The band gap and density given here for 11 crystals that contain zirconium were calculated, with vdW-DF3-opt2 as the method and Quantum ESPRESSO 7.5 as the code.

```
crystal	structure	band gap (eV)	density (g/cm³)
ZrSi5N8	I-4	3.31	3.8
ZrTiSe4	P2/m	0.00	5.4
Ba3Zr2PbO9	P-3m1	2.74	6.9
ZrNi6Si4	P-6m2	0.00	6.9
Zr2CN	P4/mmm	0.00	7.0
Zr4CN3	Cmmm	0.00	7.1
ZrN	rock salt	0.00	7.3
ZrMoSi	Fmmm	0.00	7.3
ZrHfO4	Pc	3.92	8.2
ZrHfO4	P-4m2	4.25	8.3
ZrTa2MoSi2	Fmm2	0.00	10.3
```

The density ranges from 3.8 g/cm³ for ZrSi5N8 to 10.3 g/cm³ for ZrTa2MoSi2. Sorting by the band gap does not put the density in any recognisable order here.